The table lists the change in volume per atom, substitution energy and density of states near the Fermi level of 14 point defects in crystals that contain molybdenum. All values come from calculations with PBEsol in the unnamed code.

```
crystal     crystal structure                      defect  change in volume (%)  substitution energy (eV)  DOS within 0.4 eV of the Fermi level (states/eV per atom)
MoP2                   Cmc2_1  Ag-doped, cell of 36 atoms                 1.429                      4.04                                                        0.2
Mo5Si3                 I4/mcm  Sb-doped, cell of 48 atoms                 1.428                      3.18                                                        0.7
AlMoB                    Cmcm   C-doped, cell of 30 atoms                -0.425                      2.47                                                        0.2
Ru7Mo                    Cmm2  Pb-doped, cell of 32 atoms                 1.456                      2.07                                                        0.8
MoAs                 P6_3/mmc   W-doped, cell of 32 atoms                 0.053                      0.72                                                        0.5
OsMo3                   Pm-3n  Au-doped, cell of 32 atoms                 0.463                      0.65                                                        1.0
Pt2WMo                   Pmm2  Cr-doped, cell of 32 atoms                -0.676                      0.44                                                        0.7
GaMo2C               P6_3/mmc   W-doped, cell of 32 atoms                 0.046                      0.36                                                        0.6
TiNb2MoSi8               C222  Ga-doped, cell of 24 atoms                 0.695                      0.35                                                        0.4
CrMoCN                  P-6m2   B-doped, cell of 32 atoms                 0.604                      0.26                                                        0.4
CrMo3N4                 P-3m1  Al-doped, cell of 32 atoms                 0.308                     -0.44                                                        0.5
ZrHfWMo3                  R3m  Re-doped, cell of 24 atoms                -0.149                     -0.46                                                        0.5
Mo3P2C                    R32   B-doped, cell of 24 atoms                 0.562                     -0.94                                                        0.4
ZrMoN2                  P-6m2   O-doped, cell of 36 atoms                 0.956                     -1.14                                                        0.5
```

The substitution energy and the change in volume per atom show no clear relation in this table. The 3 crystals that contain nitrogen have a mean substitution energy of -0.44 eV, the others a mean of 1.17 eV. The table places Ag-doped MoP2 at the top in substitution energy with 4.04 eV and O-doped ZrMoN2 at the bottom with -1.14 eV.